Fermi velocity, mean nearest-neighbour distance and formation energy across crystals of three elements

This entry covers 16 crystals of three elements. Their Fermi velocity, mean nearest-neighbour distance and formation energy come from optB86b-vdW calculations run in VASP 6.6.1.

| crystal | structure | mean Fermi velocity (×10⁵ m/s) | mean nearest-neighbour distance (Å) | formation energy (eV/atom) |
|---|---|---|---|---|
| AuPtSn2 | P-3m1 | 7.4 | 2.7660 | −0.3817 |
| AgPtSn2 | P-3m1 | 8.7 | 2.7650 | −0.3089 |
| MgCuBi | half-Heusler | 8.0 | 2.7629 | −0.1310 |
| AgPdSn2 | P-3m1 | 9.7 | 2.7607 | −0.2705 |
| MgNiBi | half-Heusler | 6.6 | 2.6942 | −0.2232 |
| NiPdSn2 | P-3m1 | 7.4 | 2.6321 | −0.4122 |
| NiCu2Pt | P4/mmm | 2.6 | 2.5842 | −0.0660 |
| FeCo2Pd | P2/m | 3.0 | 2.5634 | 0.0717 |
| AlNiCu2 | P4/mmm | 5.7 | 2.5156 | −0.2896 |
| Ni2ReSi | Heusler | 2.5 | 2.5012 | 0.1067 |
| ZrTiC2 | P2/m | 4.6 | 2.1914 | −0.1184 |
| WMoN2 | Pmm2 | 5.2 | 2.1720 | −0.4340 |
| TaVN2 | P-6m2 | 2.9 | 2.1157 | −1.2360 |
| NbVN2 | P-6m2 | 3.2 | 2.1099 | −1.2793 |
| TaVC | P3m1 | 2.6 | 2.0926 | −0.5390 |
| ZnSnN2 | P-6m2 | 2.8 | 1.9995 | 0.6449 |

The Fermi velocity ranges from 2.5 ×10⁵ m/s for Ni2ReSi up to 9.7 ×10⁵ m/s for AgPdSn2. A larger mean nearest-neighbour distance tends to come with a higher Fermi velocity in this table. NiCu2Pt and WMoN2 go against this: NiCu2Pt has a mean nearest-neighbour distance of 2.5842 Å and WMoN2 one of 2.1720 Å, but the Fermi velocity is 2.6 ×10⁵ m/s for NiCu2Pt and 5.2 ×10⁵ m/s for WMoN2, so that of NiCu2Pt is lower. Ni2ReSi and NbVN2 are a further exception. Ni2ReSi has the larger mean nearest-neighbour distance (2.5012 Å against 2.1099 Å), yet its Fermi velocity is lower (2.5 ×10⁵ m/s against 3.2 ×10⁵ m/s). With a mean nearest-neighbour distance of 2.5156 Å, AlNiCu2 is very close to Ni2ReSi at 2.5012 Å. In Fermi velocity, however, the two are well apart, at 5.7 ×10⁵ m/s and 2.5 ×10⁵ m/s.